Listed below are 6 films with (001) faces, each with its density of states at the Fermi level and surface energy as calculated with r2SCAN in the unnamed plane-wave code.

<table>
<tr><th>crystal</th><th>crystal structure</th><th>film</th><th>DOS at the Fermi level (states/eV per atom)</th><th>surface energy (J/m²)</th></tr>
<tr><td>ZrTi2N3(001)</td><td>Immm</td><td>9.3 Å</td><td>0.328</td><td>3.001</td></tr>
<tr><td>TiWO4(001)</td><td>P-42_1m</td><td>11.6 Å</td><td>0.466</td><td>1.698</td></tr>
<tr><td>Ti2N(001)</td><td>I4_1/amd</td><td>8.8 Å</td><td>0.471</td><td>2.053</td></tr>
<tr><td>CoB(001)</td><td>Pnma</td><td>7.8 Å</td><td>0.516</td><td>3.341</td></tr>
<tr><td>Ca2InN(001)</td><td>Cmcm</td><td>7.5 Å</td><td>0.561</td><td>0.707</td></tr>
<tr><td>Ni(001)</td><td>fcc</td><td>15.8 Å</td><td>1.193</td><td>2.552</td></tr>
</table>

Judging from this table, the density of states at the Fermi level says little about the surface energy.